Using the unnamed code at the r2SCAN+D3(BJ)-ATM level, the ionisation energy and surface energy were worked out for 9 films that contain strontium, as the table shows.

```json
[
  {"crystal": "SrHfO3(100)", "crystal structure": "Pnma", "film": "11.6 Å", "ionisation energy (eV)": 6.1, "surface energy (J/m²)": 1.60},
  {"crystal": "Sr2ZrTiO6(100)", "crystal structure": "I4/m", "film": "11.1 Å", "ionisation energy (eV)": 6.4, "surface energy (J/m²)": 1.35},
  {"crystal": "SrF2(311)", "crystal structure": "fluorite", "film": "5.3 Å", "ionisation energy (eV)": 6.5, "surface energy (J/m²)": 1.15},
  {"crystal": "Sr2ZnCu2S2O2(100)", "crystal structure": "I4/mmm", "film": "6.0 Å", "ionisation energy (eV)": 3.8, "surface energy (J/m²)": 1.05},
  {"crystal": "SrTa2O6(11-20)", "crystal structure": "P-31m", "film": "5.3 Å", "ionisation energy (eV)": 6.9, "surface energy (J/m²)": 0.96},
  {"crystal": "SrCaZn4P4(010)", "crystal structure": "C2/m", "film": "8.0 Å", "ionisation energy (eV)": 4.2, "surface energy (J/m²)": 0.94},
  {"crystal": "SrCu2S2(101)", "crystal structure": "I4/mmm", "film": "10.7 Å", "ionisation energy (eV)": 4.5, "surface energy (J/m²)": 0.82},
  {"crystal": "KSrCO3F(11-20)", "crystal structure": "P-6m2", "film": "7.8 Å", "ionisation energy (eV)": 5.7, "surface energy (J/m²)": 0.59},
  {"crystal": "SrCl2(100)", "crystal structure": "Pnnm", "film": "9.9 Å", "ionisation energy (eV)": 7.7, "surface energy (J/m²)": 0.36}
]
```

Knowing the surface energy of a crystal here said little about its ionisation energy. No crystal in the table exceeded the surface energy of SrHfO3(100), which came to 1.60 J/m², and none fell below the 0.36 J/m² of SrCl2(100).